Crystals that contain zinc: effective hole mass, effective electron mass, formation energy and mean nearest-neighbour distance

Calculations with r2SCAN in the unnamed plane-wave code give the effective hole mass, effective electron mass, formation energy and mean nearest-neighbour distance of 8 crystals that contain zinc, collected in the table below.

\begin{tabular}{lrrrrr}
\hline
crystal & structure & hole mass (mₑ) & electron mass (mₑ) & formation energy (eV/atom) & mean nearest-neighbour distance (Å) \\
\hline
Mg2ZnCdO4 & P3m1 & 1.1 & 0.31 & -2.1008 & 1.990 \\
Zn3HgS4 & P3m1 & 0.5 & 0.16 & -0.7771 & 2.353 \\
MgZnSe2 & R3m & 0.4 & 0.16 & -1.1427 & 2.491 \\
Ba3ZnP2O & P4/mmm & 0.4 & 0.49 & -1.4255 & 2.491 \\
ZnBeTeSe & Ima2 & 0.3 & 0.23 & -0.6455 & 2.374 \\
ZnBeTeSe & I-4m2 & 0.3 & 0.20 & -0.6415 & 2.378 \\
Zn2Sn2SbP3 & C2 & 0.1 & 0.07 & -0.1989 & 2.450 \\
ZnSnSbP & Cc & 0.1 & 0.05 & -0.1643 & 2.487 \\
\hline
\end{tabular}

For effective hole mass, the 3 crystals that contain phosphorus average 0.2 mₑ, against 0.5 mₑ for the others. As a rule, the effective hole mass falls as the formation energy rises in this table. The tendency has exceptions, among them Zn3HgS4 and Ba3ZnP2O. Although the formation energy of Zn3HgS4 is higher, at -0.7771 eV/atom against -1.4255 eV/atom, its effective hole mass is larger: 0.5 mₑ against 0.4 mₑ.